The table below lists the Fermi velocity, product of resistivity and mean free path and volume per atom of 15 crystals that contain indium, all calculated with r2SCAN in the unnamed plane-wave code.

```
crystal      structure  mean Fermi velocity (×10⁵ m/s)  resistivity × mean free path (×10⁻¹⁶ Ω m²)  volume per atom (Å³)
InCuAu2         P4/mmm                          12.490                                        9.04                 16.99
Ti2InN             R3m                           2.866                                       16.19                 14.31
TiIn2           I4/mmm                           3.980                                       23.43                 21.10
In2Rh           P4/mmm                           7.481                                       11.27                 21.11
Hf2InC             R3m                           6.623                                       23.15                 17.61
InAg2Sn         P4/mmm                          11.923                                        9.49                 21.06
InTe         rock salt                           9.650                                       12.16                 30.20
InNiSb    half-Heusler                           7.575                                       14.98                 20.03
InAg2             R-3m                          12.175                                        8.70                 19.42
Mg2InN            R-3m                           5.768                                       19.44                 16.94
In2CuAu          P-3m1                          10.331                                        8.58                 20.42
Ti3In           P4/mmm                           2.471                                       10.57                 18.14
InCuPd2         I4/mmm                          10.688                                       11.11                 15.22
InAgAuPd          P3m1                           9.153                                       13.42                 20.55
In2SbP            R-3m                           7.850                                       12.31                 24.37
```

Here the two properties run against each other: where the Fermi velocity is higher, the product of resistivity and mean free path is usually smaller. Compare InNiSb and Ti3In. InNiSb has the higher Fermi velocity, 7.575 ×10⁵ m/s against 2.471 ×10⁵ m/s. But its product of resistivity and mean free path, 14.98 ×10⁻¹⁶ Ω m², is larger than the 10.57 ×10⁻¹⁶ Ω m² of Ti3In.

If we pick out the 3 crystals that contain titanium, their mean Fermi velocity is 3.106 ×10⁵ m/s, compared with 9.309 ×10⁵ m/s for the remaining ones. If we sort by Fermi velocity, InCuAu2 comes out on top with 12.490 ×10⁵ m/s and Ti3In ends up last with 2.471 ×10⁵ m/s.